## Electron affinity and ionisation energy across a set of films with (11-20) faces

For 7 films with (11-20) faces, we calculated the electron affinity and ionisation energy with PBE in SIESTA, and the results are listed in the table. Keep in mind that the structures were not relaxed with the same method: the relaxation was done with r2SCAN.

```
crystal	crystal structure	film	electron affinity (eV)	ionisation energy (eV)
ZnCdSeS(11-20)	R3m	8.0 Å	3.927	5.866
CsGeCl3(11-20)	R3m	11.6 Å	2.765	5.526
Zn5Te4Se(11-20)	R3m	6.4 Å	3.471	5.326
InP(11-20)	wurtzite	8.4 Å	3.654	5.309
KYS2(11-20)	R-3m	6.1 Å	2.159	3.871
Na2PtC2(11-20)	P-3m1	6.8 Å	3.360	3.441
K2PtC2(11-20)	P-3m1	7.8 Å	1.805	2.253
```

If we sort the table by electron affinity, ZnCdSeS(11-20) comes out on top with 3.927 eV and K2PtC2(11-20) at the bottom with 1.805 eV. In most cases, going to a crystal with a higher ionisation energy also brings a larger electron affinity. The tendency does not hold everywhere. Take CsGeCl3(11-20) and InP(11-20): CsGeCl3(11-20) has the higher ionisation energy, 5.526 eV against 5.309 eV, but its electron affinity of 2.765 eV is smaller than the 3.654 eV of InP(11-20).